### Density of states near the Fermi level and c-axis phonon-limited resistivity at 300 K of crystals that contain aluminium

The table holds calculated density of states near the Fermi level and c-axis phonon-limited resistivity at 300 K. It covers 10 crystals that contain aluminium. The calculations used PBEsol in the unnamed code.

| crystal | structure | DOS within 0.2 eV of the Fermi level (states/eV per atom) | c-axis phonon-limited resistivity at 300 K (μΩ cm) |
|---|---|---|---|
| Al3Rh2Ru | P4/mmm | 0.27 | 4.71 |
| Al3NiCu2 | P-3m1 | 0.20 | 7.58 |
| Al3Pd2 | P-3m1 | 0.23 | 7.84 |
| TaAl2Ru3 | P4/mmm | 0.36 | 9.33 |
| TaAlCoRh | P4mm | 0.63 | 14.36 |
| TiAl5Rh | P4/mmm | 0.39 | 21.74 |
| TaAl6Cu | P4/mmm | 0.52 | 33.22 |
| TaAlMoC | P6_3mc | 0.41 | 47.20 |
| HfTa3Al2C2 | P3m1 | 0.32 | 59.79 |
| V2Al | I4/mmm | 0.90 | 102.22 |

The density of states near the Fermi level is highest for V2Al, 0.90 states/eV per atom, and lowest for Al3NiCu2, 0.20 states/eV per atom. As a rule, the c-axis phonon-limited resistivity at 300 K is higher where the density of states near the Fermi level is higher. The rule is not strict. An exception: TaAlCoRh has a higher density of states near the Fermi level than HfTa3Al2C2 (0.63 states/eV per atom against 0.32 states/eV per atom). Its c-axis phonon-limited resistivity at 300 K is lower all the same (14.36 μΩ cm against 59.79 μΩ cm).